# Volume per atom and formation energy of crystals that contain tantalum

The table below lists the volume per atom and formation energy of 9 crystals that contain tantalum, all calculated with vdW-DF-cx in SIESTA 5.4.2.

```
crystal	structure	volume per atom (Å³)	formation energy (eV/atom)
NaTaS3	R3c	20.884	-1.2046
TaNb3TeS7	Cm	20.175	-1.2056
HfTa3C4	Pm-3m	11.307	-0.8369
Zr2TiTa2Se10	P3m1	22.894	-1.1055
La2ScTa	Pmm2	25.643	0.4503
TaPtTe2S2	P2/m	21.883	-0.5483
TaNbS5	Amm2	24.080	-0.8024
TaAgS3	R3c	19.753	-0.7886
Ta3Sb	Pm-3n	18.250	-0.0762
```

The volume per atom does not follow the formation energy in any recognisable pattern across this set. La2ScTa shows the largest volume per atom in this set, 25.643 Å³, and HfTa3C4 the smallest, 11.307 Å³.